## Computed band gaps across crystals of space group R-3

For 8 crystals of space group R-3, the band gaps were calculated with r2SCAN using VASP, and the results are given below. These calculations start from structures relaxed with another method, PBEsol. The column for mean atomic mass is derived from the formula alone.

```
crystal,mean atomic mass (u),band gap (eV)
NaBiO3,56.0,1.617
AlRuBi2O6,64.2,0.000
Mo6SbS8,63.6,0.000
Ge,72.6,0.000
LiNbCl6,39.1,2.413
BaBiO3,78.9,0.151
Ir3Se8,109.9,0.000
HfWH2O6,46.0,2.499
```

Where the band gap is larger, the mean atomic mass is usually lower. Compare BaBiO3 and Mo6SbS8: the band gap is 0.151 eV for BaBiO3 and 0.000 eV for Mo6SbS8, yet the mean atomic mass of BaBiO3, 78.9 u, is higher than that of Mo6SbS8, 63.6 u.